In this table, 18 crystals of space group P2/m that contain nitrogen appear with their density, lattice parameter a and lattice parameter b. None of the numbers were measured. All were calculated with PBE in VASP 6.6.1.

```
crystal      density (g/cm³)  a (Å)  b (Å)
Hf2TiCrN4              10.19   5.25   3.14
Ga5InN6                 7.17   5.49   3.05
Sc6AlInN8               4.78   5.53   3.19
ZrTi2VC2N2              5.85   5.33   3.08
Mg3Zn3N4                4.35   5.47   3.44
YSc2Al3N6               4.27   5.54   3.11
Sc5Al3N8                4.11   5.39   3.09
YSc2N3                  4.83   5.71   3.30
NbMo3N4                 8.82   4.98   2.89
Li5NCl2                 1.76   6.74   3.65
HfNb2N3                10.14   5.49   3.15
Y3Sc2AlN6               5.10   5.73   3.29
Sr3Mg3N4                3.48   5.84   3.92
HfCr2AlN4               7.89   5.12   3.04
YAlGa2N4                5.92   5.32   3.18
HfTi2N3                 8.43   5.35   3.09
HfWMo2N4               12.01   4.99   2.93
Zr5TiV2C4N4             6.53   5.51   3.18
```

At the top end of the lattice parameter b range stands Sr3Mg3N4 with 3.92 Å. The bottom end is NbMo3N4 with 2.89 Å. Crystals with a larger lattice parameter b mostly have a larger lattice parameter a as well, though the rule does not hold for every pair. For YAlGa2N4 and Ga5InN6 the tendency is reversed: lattice parameter b 3.18 Å against 3.05 Å, lattice parameter a 5.32 Å against 5.49 Å, so YAlGa2N4 has the larger lattice parameter b but the smaller lattice parameter a.